# Table of maximum gap near the Fermi level, maximum atomic spin moment and maximum atomic orbital moment for point defects in crystals that contain oxygen

None of the values in this table are measured. The maximum gap near the Fermi level, maximum atomic spin moment and maximum atomic orbital moment of these 8 point defects in crystals that contain oxygen come from PBEsol+SOC calculations carried out in VASP. Before these calculations, the structures had been relaxed with r2SCAN, which is not the method used for the values here.

```
crystal  crystal structure                      defect  max. gap near the Fermi level (eV)  max. spin moment of an atom (μB)  max. orbital moment of an atom (μB)
In2O3                 R-3c                      25% Li                               2.002                               0.3                                0.003
HfO2                P2_1/c                      25% Cd                               3.478                               0.4                                0.011
YAlO3                 Pnma                     4.17% P                               3.304                               0.3                                0.004
ZrO2                Pca2_1                      25% Ca                               3.288                               0.5                                0.005
LaTaO4              Cmc2_1  Ba-doped, cell of 24 atoms                               3.061                               0.3                                0.006
TiZnO3                 R-3  In-doped, cell of 40 atoms                               2.953                               0.3                                0.003
Li2O          antifluorite  As-doped, cell of 48 atoms                               2.758                               0.3                                0.169
PbTiO3                P4mm  Rh-doped, cell of 40 atoms                               1.343                               0.7                                0.538
```

The maximum atomic orbital moment and the maximum gap near the Fermi level of these crystals do not follow each other in any clear way. If we sort the table by maximum gap near the Fermi level, HfO2 with 25% Cd comes out on top with 3.478 eV and Rh-doped PbTiO3 at the bottom with 1.343 eV.